## Table of density of states near the Fermi level and maximum atomic spin moment for point defects in crystals that contain iron

For 8 point defects in crystals that contain iron we computed the density of states near the Fermi level and maximum atomic spin moment at the rSCAN level in VASP 6.6.1. The results are given in the following table. The geometries come from an earlier relaxation with PBEsol.

| crystal | crystal structure | defect | DOS within 0.4 eV of the Fermi level (states/eV per atom) | max. spin moment of an atom (μB) |
|---|---|---|---|---|
| AlFe2B2 | Cmmm | 25% N | 0.5 | 1.71 |
| Fe2O3 | R-3c | O vacancy, cell of 39 atoms | 0.5 | 3.71 |
| CaTaFe4 | F-43m | Hf-doped, cell of 24 atoms | 0.5 | 2.25 |
| FePt | P4/mmm | H interstitial, cell of 33 atoms | 0.6 | 3.25 |
| ZrFe2 | cubic Laves | Zr-on-Fe antisite, cell of 24 atoms | 0.7 | 2.19 |
| YFe3 | R-3m | 11.1% Co | 0.7 | 2.55 |
| FeNi | WC type | Ni-on-Fe antisite, cell of 36 atoms | 0.8 | 2.79 |
| TiFe2Sn | Heusler | 25% Co | 0.8 | 2.06 |

The maximum atomic spin moment does not follow the density of states near the Fermi level in any obvious way here. Looking at the maximum atomic spin moment, the O vacancy in Fe2O3 comes out on top with 3.71 μB, and AlFe2B2 with 25% N comes last with 1.71 μB.